The table lists formation energy and mean nearest-neighbour distance for 11 crystals that contain tantalum. All values were calculated at the PBE level with the unnamed plane-wave code.

```json
[
  {"crystal": "Mg4Ta2O9", "structure": "P-3c1", "formation energy (eV/atom)": -2.821, "mean nearest-neighbour distance (Å)": 1.9804},
  {"crystal": "Y2TaSbO8", "structure": "Cm", "formation energy (eV/atom)": -2.722, "mean nearest-neighbour distance (Å)": 2.0213},
  {"crystal": "TiTa2SnO8", "structure": "I-42m", "formation energy (eV/atom)": -2.404, "mean nearest-neighbour distance (Å)": 1.9489},
  {"crystal": "YTaPb2O6", "structure": "Amm2", "formation energy (eV/atom)": -2.316, "mean nearest-neighbour distance (Å)": 2.0650},
  {"crystal": "TaSbO4", "structure": "Pnna", "formation energy (eV/atom)": -2.221, "mean nearest-neighbour distance (Å)": 1.9740},
  {"crystal": "TaNb3C4", "structure": "Pm-3m", "formation energy (eV/atom)": -0.620, "mean nearest-neighbour distance (Å)": 2.2416},
  {"crystal": "Hf4Ta3VSi8", "structure": "Pmm2", "formation energy (eV/atom)": -0.337, "mean nearest-neighbour distance (Å)": 2.6225},
  {"crystal": "Ta2SiC", "structure": "Pmmn", "formation energy (eV/atom)": -0.336, "mean nearest-neighbour distance (Å)": 2.2562},
  {"crystal": "Ta3Ni4", "structure": "R-3", "formation energy (eV/atom)": -0.195, "mean nearest-neighbour distance (Å)": 2.4773},
  {"crystal": "TaZn2Ru", "structure": "Heusler", "formation energy (eV/atom)": 0.086, "mean nearest-neighbour distance (Å)": 2.6694},
  {"crystal": "TaSi2SnC2", "structure": "P3m1", "formation energy (eV/atom)": 0.215, "mean nearest-neighbour distance (Å)": 2.0732}
]
```

Where the formation energy is higher, the mean nearest-neighbour distance is usually larger too. The tendency does not hold for TaSi2SnC2 compared with Hf4Ta3VSi8. TaSi2SnC2 has the higher formation energy, 0.215 eV/atom against -0.337 eV/atom. Its mean nearest-neighbour distance of 2.0732 Å is still smaller than the 2.6225 Å of Hf4Ta3VSi8. TaZn2Ru has the largest mean nearest-neighbour distance here (2.6694 Å). TiTa2SnO8 has the smallest (1.9489 Å).